Each row is one of 7 films that contain manganese, and the columns give its maximum atomic spin moment and ionisation energy as calculated with PBE using SIESTA. Before these calculations, the structures had been relaxed with a different method, PBEsol.

```
crystal           crystal structure   film  max. spin moment of an atom (μB)  ionisation energy (eV)
MnCdTe2(11-20)                 P3m1  9.0 Å                              4.71                    4.82
MnSbS2Br(010)                  C2/m  5.7 Å                              4.63                    4.51
Mn3Cd2Te5(11-20)                R3m  4.5 Å                              4.58                    4.59
MnZnTe2(11-20)                  R3m  4.3 Å                              4.55                    4.69
MnWO4(001)                     P2/c  5.0 Å                              4.46                    5.65
CsKMnH6(110)                  F-43m  6.0 Å                              2.84                    4.89
VMnSi2(100)                    P2_1  4.6 Å                              0.00                    4.40
```

The largest maximum atomic spin moment in the table belongs to MnCdTe2(11-20) (4.71 μB), the smallest to VMnSi2(100) (0.00 μB). There is no clear tendency between maximum atomic spin moment and ionisation energy among these crystals.